Calculated density, formation energy, elastic constant C33 and elastic constant C44 for crystals that contain indium

Take 11 crystals that contain indium. Their density, formation energy, elastic constant C33 and elastic constant C44 were worked out with PET-OMAD-S in UPET, and that is what the table shows.

| crystal | density (g/cm³) | formation energy (eV/atom) | C33 (GPa) | C44 (GPa) |
|---|---|---|---|---|
| InCuAg2 (P-6m2) | 9.6 | 0.1330 | 143 | 41 |
| In4BSb4As (R-3m) | 7.2 | 0.2172 | 73 | 32 |
| InB3Sb4 (R3m) | 6.2 | 0.3832 | 84 | 7 |
| InBSb2 (P-4m2) | 6.1 | 0.3581 | 105 | 42 |
| GaIn4Sb5 (I-4m2) | 5.7 | −0.0768 | 60 | 27 |
| In5Sb3As2 (I-4m2) | 5.7 | −0.1089 | 63 | 29 |
| In4As3P (I-42m) | 5.4 | −0.1978 | 78 | 36 |
| Sc4InN5 (I4/mmm) | 5.3 | −1.6225 | 346 | 134 |
| Sc3GaIn2N6 (P31m) | 5.1 | −0.9833 | 167 | 51 |
| InCdPS (R3m) | 4.8 | −0.4094 | 108 | 21 |
| Al2InB3N6 (P3m1) | 4.5 | −0.6805 | 617 | 105 |

If you run down the column, Sc4InN5 has the highest elastic constant C44 at 134 GPa, and InB3Sb4 has the lowest at 7 GPa. There is a tendency here: where the elastic constant C33 is higher, the elastic constant C44 is usually higher too. The tendency does not hold for every pair. InB3Sb4 has the higher elastic constant C33 (84 GPa against 63 GPa for In5Sb3As2), yet its elastic constant C44 of 7 GPa is lower than that of In5Sb3As2, at 29 GPa. Another exception shows up when you put InCdPS next to In4BSb4As. The elastic constant C33 of InCdPS is higher, 108 GPa to 73 GPa, while its elastic constant C44 is lower, 21 GPa to 32 GPa. Of the crystals here, 3 contain nitrogen. Their mean elastic constant C44 is 97 GPa, against 29 GPa for the others.